## Crystals that contain gallium: maximum zone-centre phonon frequency without LO shift and mean nearest-neighbour distance

The maximum zone-centre phonon frequency without LO shift and mean nearest-neighbour distance of 8 crystals that contain gallium follow. They were calculated with MACE, using MACE-MPA-0+D3(BJ).

| crystal | max. phonon at Γ, no LO shift (cm⁻¹) | mean nearest-neighbour distance (Å) |
|---|---|---|
| GaSb (zinc blende) | 209.60 | 2.6522 |
| Ga3TeSe2 (Cm) | 277.45 | 2.4753 |
| GaIn3Se2S2 (R3m) | 285.58 | 2.5579 |
| GaIn3P4 (P-4m2) | 347.53 | 2.4974 |
| Y2GaInN4 (R3m) | 540.60 | 2.3060 |
| YGaO3 (R-3c) | 708.39 | 2.0268 |
| LuYGa2O6 (I-42m) | 763.17 | 2.0169 |
| KGaGeO4 (P6_3) | 918.10 | 1.9416 |

As a rule, the maximum zone-centre phonon frequency without LO shift is lower where the mean nearest-neighbour distance is larger. The rule is not strict. Compare GaIn3Se2S2 and Ga3TeSe2. The mean nearest-neighbour distance of GaIn3Se2S2 is larger: 2.5579 Å against 2.4753 Å. But its maximum zone-centre phonon frequency without LO shift is higher: 285.58 cm⁻¹ against 277.45 cm⁻¹. Of all entries, GaSb has the largest mean nearest-neighbour distance: 2.6522 Å. At the other end is KGaGeO4, with 1.9416 Å. The calculations describe each crystal but not its preparation. Some of these crystals are purely theoretical.